Density of states near the Fermi level and mean nearest-neighbour distance of crystals of space group R-3m that contain tungsten

Below are the density of states near the Fermi level and mean nearest-neighbour distance of 13 crystals of space group R-3m that contain tungsten, all computed with PBEsol using VASP 6.6.1.

```
crystal   DOS within 0.2 eV of the Fermi level (states/eV per atom)  mean nearest-neighbour distance (Å)
WB2                                                            0.30                                 1.93
W4C3                                                           0.51                                 2.13
W3N2                                                           0.50                                 2.16
TaW2C                                                          0.62                                 2.31
Rh2W2C                                                         0.78                                 2.34
TiWSi2                                                         0.57                                 2.50
NiIrW4                                                         0.93                                 2.53
AlNiW4                                                         0.51                                 2.55
Zr2VMn4W                                                       0.63                                 2.59
TiW3                                                           0.86                                 2.72
W4Mo                                                           0.49                                 2.73
Nb2W3                                                          0.47                                 2.74
AlW3                                                           0.65                                 2.75
```

The mean nearest-neighbour distance ranges from 1.93 Å for WB2 to 2.75 Å for AlW3. The mean nearest-neighbour distance says little about the density of states near the Fermi level in this set of crystals.